Defect formation energy, maximum shift of a host atom and density of states near the Fermi level in carbon interstitials

We use the unnamed code to calculate, with PBEsol, the defect formation energy, maximum shift of a host atom and density of states near the Fermi level of 7 carbon interstitials. The table collects the results.

```json
[
  {"crystal": "Si4GeC3", "crystal structure": "Amm2", "defect": "C interstitial, cell of 49 atoms", "defect formation energy (eV)": 1.83, "max. shift of a host atom (Å)": 0.91, "DOS within 0.4 eV of the Fermi level (states/eV per atom)": 0.06},
  {"crystal": "Hf2TiC3", "crystal structure": "I4/mmm", "defect": "C interstitial, cell of 31 atoms", "defect formation energy (eV)": 2.68, "max. shift of a host atom (Å)": 0.35, "DOS within 0.4 eV of the Fermi level (states/eV per atom)": 0.19},
  {"crystal": "Y2BiO2", "crystal structure": "I4/mmm", "defect": "C interstitial, −0.75% biaxial strain in the (001) plane, cell of 26 atoms", "defect formation energy (eV)": 3.71, "max. shift of a host atom (Å)": 0.33, "DOS within 0.4 eV of the Fermi level (states/eV per atom)": 0.24},
  {"crystal": "BaPtSi3", "crystal structure": "I4mm", "defect": "C interstitial, cell of 26 atoms", "defect formation energy (eV)": 1.65, "max. shift of a host atom (Å)": 0.45, "DOS within 0.4 eV of the Fermi level (states/eV per atom)": 0.33},
  {"crystal": "Ti3Ta3Al2C4", "crystal structure": "P3m1", "defect": "C interstitial, cell of 49 atoms", "defect formation energy (eV)": 1.04, "max. shift of a host atom (Å)": 0.18, "DOS within 0.4 eV of the Fermi level (states/eV per atom)": 0.35},
  {"crystal": "WMoN2", "crystal structure": "P3m1", "defect": "C interstitial, cell of 33 atoms", "defect formation energy (eV)": 7.45, "max. shift of a host atom (Å)": 0.25, "DOS within 0.4 eV of the Fermi level (states/eV per atom)": 0.38},
  {"crystal": "Ba3Au2", "crystal structure": "R-3", "defect": "C interstitial, cell of 31 atoms", "defect formation energy (eV)": 1.87, "max. shift of a host atom (Å)": 0.32, "DOS within 0.4 eV of the Fermi level (states/eV per atom)": 0.79}
]
```

The C interstitial in Si4GeC3 has the largest maximum shift of a host atom in the table, 0.91 Å, and the C interstitial in Ti3Ta3Al2C4 has the smallest maximum shift of a host atom, 0.18 Å. On the whole, the crystals with the larger maximum shift of a host atom have the lower density of states near the Fermi level. Compare the C interstitial in Ba3Au2 and the C interstitial in Ti3Ta3Al2C4. The maximum shift of a host atom of the C interstitial in Ba3Au2 is larger, 0.32 Å against 0.18 Å, but its density of states near the Fermi level is higher: 0.79 states/eV per atom against 0.35 states/eV per atom. The defects are neutral, and their energies refer to atoms exchanged with the pure elements.